Volume per atom and formation energy of crystals that contain selenium

We calculate the volume per atom and formation energy of 7 crystals that contain selenium with r2SCAN in the unnamed code and collect the values in the table below.

```
crystal       structure  volume per atom (Å³)  formation energy (eV/atom)
Hf2SiGeSe2        P-4m2                 18.50                      -1.064
NaLiSe2           P-3m1                 22.57                      -0.978
Zn5Se2S3             Cm                 20.78                      -0.930
CaSn3SeS3        P4/mmm                 24.97                      -0.909
GaTlSe2          I4/mcm                 26.70                      -0.682
TlSe             I4/mcm                 29.38                      -0.376
GaSe        zinc blende                 28.44                      -0.203
```

In most pairs of crystals, the one with the larger volume per atom also has the higher formation energy. NaLiSe2 breaks the pattern relative to Zn5Se2S3. Its volume per atom is larger (22.57 Å³ against 20.78 Å³), and still its formation energy is lower (-0.978 eV/atom against -0.930 eV/atom). The formation energy peaks at -0.203 eV/atom for GaSe and bottoms out at -1.064 eV/atom for Hf2SiGeSe2.